For 14 crystals of three elements, the shear modulus, Debye temperature and volume per atom were calculated with SevenNet-l3i5 using SevenNet 0.13.0, and the results are given below.

```
crystal,shear modulus (GPa),elastic Debye temperature (K),volume per atom (Å³)
InAu2Pd (P3m1),17,143.66,18.7
Lu2Pb2O7 (C2/m),19,206.69,17.0
ThTeO (P4/nmm),35,229.55,22.0
Al2SbAs (P-4m2),23,270.61,27.2
Li2Sn2O5 (Ccc2),19,296.36,15.8
Sn2SeO3 (R-3m),34,311.11,17.5
ZrNi4Pd (F-43m),69,388.41,13.1
Mo3PbO8 (Immm),54,404.43,13.1
Hf3VN4 (Pm-3m),105,444.05,11.3
GeSnO3 (cubic perovskite),65,464.75,13.1
TiMoC (P3m1),83,498.61,12.7
Al3P2N (I-4m2),44,531.90,16.3
Zr4GeO10 (R-3m),77,538.02,11.0
Al3InN4 (P-43m),94,669.06,11.8
```

- As a tendency, shear modulus and volume per atom move in opposite directions across these crystals.
- ThTeO has a higher shear modulus than Li2Sn2O5 (35 GPa against 19 GPa), yet its volume per atom is larger: 22.0 Å³ against 15.8 Å³.
- The largest volume per atom in the table belongs to Al2SbAs (27.2 Å³), the smallest to Zr4GeO10 (11.0 Å³).